This table gives densities of states near the Fermi level for 13 crystals that contain cobalt. None of these values are measured. They come from PBEsol calculations carried out in GPAW 26.7.0. We took the structures as relaxed with PBE and did not relax them again. The mean atomic mass is included for reference. It is fixed by the formula, not computed.

| crystal | structure | mean atomic mass (u) | DOS within 0.2 eV of the Fermi level (states/eV per atom) |
|---|---|---|---|
| Ti2AlCo | P4/mmm | 45 | 1.2 |
| Co4SiGe | P-6m2 | 56 | 1.0 |
| Co3PtSi4 | R3 | 61 | 0.4 |
| Al4CoCu2Ir | Cmm2 | 61 | 0.1 |
| TiGa5Co | P4/mmm | 65 | 0.4 |
| Co3NiGe4 | R3 | 66 | 0.5 |
| CoPdSiGe | Pmn2_1 | 67 | 0.4 |
| Fe2Co2NiPd3 | P2/m | 76 | 0.9 |
| CoAg | R-3m | 83 | 1.1 |
| Co2CuAuAs2 | P-4m2 | 88 | 0.8 |
| Fe3Co3Pt2 | P-4m2 | 92 | 1.0 |
| Ta2Co3Ru3 | Pmmm | 105 | 1.1 |
| FeCoPt2 | I-4m2 | 126 | 0.9 |

Of all the crystals listed, Ti2AlCo has the highest density of states near the Fermi level, at 1.2 states/eV per atom. The lowest value belongs to Al4CoCu2Ir, at 0.1 states/eV per atom. Knowing the mean atomic mass of a crystal in this table tells you little about its density of states near the Fermi level.